# Table of minimum direct gaps for crystals of space group R3

12 crystals of space group R3 with their minimum direct gaps, calculated with LDA in Quantum ESPRESSO. Prior structure relaxation: PBEsol. The mean atomic mass is not a calculated result. It follows from the formula.

| crystal | minimum direct gap (eV) | mean atomic mass (u) |
|---|---|---|
| ScAl3O6 | 5.185 | 22.2 |
| NaLiTiMoO6 | 2.394 | 27.0 |
| ScAl2InO6 | 3.477 | 31.0 |
| NaLiZrMoO6 | 2.421 | 31.3 |
| NaLiMoSnO6 | 2.538 | 34.1 |
| Y2ScAlO6 | 4.460 | 34.6 |
| NaLiHfMoO6 | 2.273 | 40.0 |
| ScAl2BiO6 | 2.966 | 40.4 |
| MgCdSn2O6 | 1.778 | 47.0 |
| AlIn2N3 | 0.632 | 49.8 |
| GaIn3O6 | 1.409 | 51.0 |
| WSn3Pb3O12 | 2.249 | 71.2 |

Mostly, a crystal with a larger minimum direct gap has a lower mean atomic mass. An exception is Y2ScAlO6: its minimum direct gap is larger than that of NaLiTiMoO6 (4.460 eV against 2.394 eV), yet its mean atomic mass is higher (34.6 u against 27.0 u). Crystals that contain scandium (4 of them) average 4.022 eV in minimum direct gap, against 1.962 eV for the others.